Using the unnamed code with PBEsol, the net spin moment per atom and volume per atom were calculated for 15 crystals that contain titanium, and the results are collected below.

| crystal | structure | net moment per atom (μB) | volume per atom (Å³) |
|---|---|---|---|
| Ti2Al3Co | Pmm2 | 0.0 | 14.4 |
| GdY3Ti4O12 | Pm | 0.5 | 11.3 |
| TiVO3 | R3c | 0.3 | 9.8 |
| TiFeCu2Se4 | I-42m | 0.0 | 21.0 |
| TiCrN2 | R-3m | 0.5 | 8.8 |
| TiNb5Co8Ag2 | P2/m | 0.3 | 13.5 |
| Ti2Co3Pt2Ir | C2/m | 0.3 | 13.0 |
| TiZn2Ni2SiO8 | Imm2 | 0.3 | 9.9 |
| Lu2TiCoO6 | Fm-3m | 0.1 | 10.5 |
| La2TiBiO6 | R3 | 0.1 | 15.7 |
| Cs4Ti2S5 | Cm | 0.0 | 39.4 |
| Ti2CoW | P4/mmm | 0.0 | 14.1 |
| Ti2VWO8 | Cmmm | 0.2 | 10.5 |
| TiGaO3 | R3c | 0.2 | 10.2 |
| TiCo6AgC2 | P4/mmm | 0.1 | 10.4 |

As a rule, though not without exception, the crystals with a larger volume per atom show a smaller net spin moment per atom. The tendency does not hold for TiNb5Co8Ag2 and TiCo6AgC2. Although TiNb5Co8Ag2 has a larger volume per atom (13.5 Å³, against 10.4 Å³ for TiCo6AgC2), its net spin moment per atom of 0.3 μB is larger than the 0.1 μB of TiCo6AgC2. A further exception concerns GdY3Ti4O12 and TiGaO3. GdY3Ti4O12 has the larger volume per atom (11.3 Å³ against 10.2 Å³), yet its net spin moment per atom (0.5 μB) is larger than that of TiGaO3 (0.2 μB). Of all entries, the volume per atom is largest for Cs4Ti2S5, at 39.4 Å³, and smallest for TiCrN2, at 8.8 Å³.